## A table of density and volume per atom for crystals of three elements

Here we have calculated the density and volume per atom for 16 crystals of three elements, using PET-OMat-S as the method and UPET as the program, and collected the results in a table. The mean atomic mass is listed only for comparison, since it can be found from the formula without any calculation.

| crystal | structure | mean atomic mass (u) | density (g/cm³) | volume per atom (Å³) |
|---|---|---|---|---|
| TaNb2W3 | Cmmm | 153.0 | 14.846 | 17.12 |
| WMoGe | P3m1 | 117.5 | 12.211 | 15.97 |
| WSiC2 | Cm | 59.0 | 8.320 | 11.77 |
| WSbO4 | I4_1/a | 61.6 | 7.794 | 13.12 |
| HgPb3S4 | Pm-3m | 118.8 | 7.607 | 25.93 |
| La6GaAs | P4/mmm | 122.3 | 6.928 | 29.30 |
| CdHg4S5 | Imm2 | 107.5 | 6.661 | 26.80 |
| Zr2TiC3 | Immm | 44.4 | 6.060 | 12.16 |
| BaVSb2 | I4/mmm | 107.9 | 6.041 | 29.67 |
| MgCd4O5 | I-4m2 | 55.4 | 5.748 | 16.00 |
| Ga2SbAs | Pmn2_1 | 84.0 | 5.210 | 26.78 |
| AlGa2As3 | Pm | 65.2 | 4.563 | 23.73 |
| AlBAs2 | R3m | 46.9 | 4.158 | 18.74 |
| Mg4VN4 | P-43m | 22.7 | 3.033 | 12.42 |
| RbLiS | P4/nmm | 41.5 | 2.855 | 24.13 |
| Na3HF2 | C2/m | 18.0 | 2.259 | 13.23 |

- Reading down the column, we find that the density is highest for TaNb2W3, at 14.846 g/cm³, and lowest for Na3HF2, at 2.259 g/cm³.
- The mean atomic mass and the density generally go up together here: where the mean atomic mass is higher, the density is usually higher too.
- An exception can be found in BaVSb2 and WSiC2. With 107.9 u, BaVSb2 has a higher mean atomic mass than WSiC2 with 59.0 u, yet its density (6.041 g/cm³) is lower than the density of WSiC2 (8.320 g/cm³).
- The atoms of BaVSb2 weigh more than those of WSiC2, yet BaVSb2 is less dense. The explanation lies in the space they occupy: each atom of BaVSb2 has 29.67 Å³, while in WSiC2 it has 11.77 Å³. Since density is mean atomic mass over volume per atom, the extra room outweighs the extra mass.
- If we separate the crystals that contain tungsten from the others, we find a mean density of 10.793 g/cm³ for these 4 and 5.094 g/cm³ for the remaining ones.